**Table of crystals that contain mercury with density, band gap and mean nearest-neighbour distance**

For 9 crystals that contain mercury I ran r2SCAN+D4 calculations in VASP 6.6.1. The table gives the resulting density, band gap and mean nearest-neighbour distance. The mean atomic mass is not a calculated result. It follows from the formula.

| crystal | structure | mean atomic mass (u) | density (g/cm³) | band gap (eV) | mean nearest-neighbour distance (Å) |
|---|---|---|---|---|---|
| LaHg2 | P6/mmm | 180.03 | 11.4 | 0.00 | 3.0635 |
| CdHg4Te5 | I-4m2 | 155.28 | 7.4 | 0.00 | 2.8332 |
| MgHg3Te4 | P-43m | 142.06 | 6.8 | 0.38 | 2.8047 |
| HgSb | Pbca | 161.18 | 9.0 | 0.00 | 2.7713 |
| HgTe | P3_121 | 164.09 | 8.7 | 0.72 | 2.7259 |
| CdHgI2Br2 | Pmm2 | 121.10 | 5.4 | 1.86 | 2.7109 |
| MgCdHg2Te3S | Pm | 119.09 | 6.2 | 0.45 | 2.6616 |
| Hg4Se3S | P-43m | 133.92 | 7.8 | 0.00 | 2.6108 |
| HgSCl | P2_1/m | 89.37 | 5.9 | 0.00 | 2.3578 |

LaHg2 has the largest mean nearest-neighbour distance in the table, 3.0635 Å. HgSCl has the smallest, 2.3578 Å. The mean nearest-neighbour distance and the mean atomic mass tend to rise together in this table. One exception: CdHg4Te5 has a larger mean nearest-neighbour distance than HgTe, 2.8332 Å against 2.7259 Å, but its mean atomic mass is lower, 155.28 u against 164.09 u. HgTe and CdHgI2Br2 have nearly the same mean nearest-neighbour distance, 2.7259 Å and 2.7109 Å, but clearly different mean atomic masses: 164.09 u and 121.10 u.